## Density of states near the Fermi level, work function and mean nearest-neighbour distance across films with (0001) faces

We calculated the density of states near the Fermi level, work function and mean nearest-neighbour distance for 10 films with (0001) faces, using PBEsol in CP2K, and collected the results in the table that follows.

```
crystal          crystal structure                     film  DOS within 0.2 eV of the Fermi level (states/eV per atom)  work function (eV)  mean nearest-neighbour distance (Å)
Ba5In6Pb9(0001)                  –  14 Å, In at the surface                                                       0.70                 3.1                                3.398
Ti(0001)                    P6/mmm                    7.5 Å                                                       1.54                 3.5                                2.682
NbSi2(0001)                      –   9 Å, Nb at the surface                                                       0.74                 4.2                                2.574
TaNbSi4(0001)                    –   9 Å, Ta at the surface                                                       0.75                 4.4                                2.586
Hf(0001)                       hcp                   12.5 Å                                                       1.09                 4.5                                3.009
NbCrSi4(0001)                    –   9 Å, Cr at the surface                                                       0.53                 4.5                                2.529
TaGe2(0001)                      –   9 Å, Ta at the surface                                                       0.70                 4.6                                2.614
RuMo(0001)                       –   9 Å, Mo at the surface                                                       0.89                 5.2                                2.626
Ru(0001)                       hcp                   17.2 Å                                                       0.95                 5.2                                2.612
PdRu(0001)                       –   9 Å, Pd at the surface                                                       1.07                 5.2                                2.631
```

As far as this table goes, the work function and the mean nearest-neighbour distance have no clear connection. Of the crystals here, 3 contain ruthenium. Their mean work function is 5.2 eV, against 4.1 eV for the others.